### Calculated minimum direct gap and ionisation energy of films that contain zinc

This table holds calculated minimum direct gap and ionisation energy for 12 films that contain zinc. The method is PBEsol+D3(BJ), the program SIESTA 5.4.2. The crystal structures come from an earlier relaxation with PBEsol.

| crystal | crystal structure | film | minimum direct gap (eV) | ionisation energy (eV) |
|---|---|---|---|---|
| Zn4HgS5(11-20) | R3m | 3.8 Å | 2.7 | 6.101 |
| ZnCd3Se4(010) | Cm | 6.3 Å | 2.1 | 5.812 |
| MgZnCd3Te5(11-20) | R3m | 6.8 Å | 1.9 | 5.282 |
| ZnCdTe2(11-20) | R3m | 6.6 Å | 1.9 | 5.274 |
| ZnSnO3(0001) | R-3 | 18.7 Å | 1.8 | 6.807 |
| InGaZnO4(11-20) | R3m | 8.3 Å | 1.6 | 6.130 |
| Zn3Hg3Se4S2(100) | – | 11 Å, S at the surface | 1.2 | 5.529 |
| ZnHgSe2(100) | – | 11 Å, Se at the surface | 1.1 | 5.409 |
| ZnSiCS(11-20) | R3m | 8.2 Å | 0.9 | 4.720 |
| Mg3ZnO4(010) | C2/m | 4.5 Å | 0.7 | 3.978 |
| Zn3Hg3Te2Se4(100) | – | 11 Å, Te at the surface | 0.7 | 4.794 |
| K4ZnAs2(11-20) | R-3m | 8.5 Å | 0.3 | 2.312 |

- Ionisation energy and minimum direct gap tend to rise together, with a higher ionisation energy mostly paired with a larger minimum direct gap.
- Exceptions exist. For ZnSnO3(0001), the ionisation energy is 6.807 eV and the minimum direct gap 1.8 eV, for ZnCd3Se4(010) they are 5.812 eV and 2.1 eV, so the ionisation energy of ZnSnO3(0001) is higher while its minimum direct gap is smaller.
- For Zn4HgS5(11-20), ionisation energy 6.101 eV and minimum direct gap 2.7 eV, for InGaZnO4(11-20), 6.130 eV and 1.6 eV: close in ionisation energy, clearly apart in minimum direct gap.